Here we give the minimum optical phonon frequency, lattice parameter a and maximum zone-centre phonon frequency without LO shift of 8 crystals of space group P4_2/nmc. The values come from PET-MAD-S 1.6+D3(BJ) calculations in UPET 0.3.1. Note one point about the mean atomic mass. It is taken from the formula, not calculated.

```
crystal  min. optical phonon at Γ (cm⁻¹)  mean atomic mass (u)  a (Å)  max. phonon at Γ, no LO shift (cm⁻¹)
TiO2                                 -64                  26.6  3.357                                 673.5
SiS2                                  45                  30.7  3.361                                 642.9
GeS2                                  38                  45.6  3.484                                 454.6
SnO2                                 -70                  50.2  3.549                                 746.9
HfO2                                  63                  70.2  3.570                                 689.7
ZrO2                                  85                  41.1  3.590                                 653.2
SnS2                                  42                  60.9  3.776                                 381.5
PbS2                                  39                  90.4  4.050                                 307.5
```

Of all crystals here, PbS2 has the largest lattice parameter a. Its value is 4.050 Å. The smallest lattice parameter a belongs to TiO2, with 3.357 Å. In most cases, a crystal with a larger lattice parameter a also has a higher mean atomic mass. This is a tendency, not a law. Among the departures from this tendency is ZrO2. Its lattice parameter a of 3.590 Å exceeds the 3.549 Å of SnO2, whereas its mean atomic mass (41.1 u) is lower than the 50.2 u found for SnO2.

Read negative entries as imaginary frequencies. Where one appears, the structure is not stable in this form.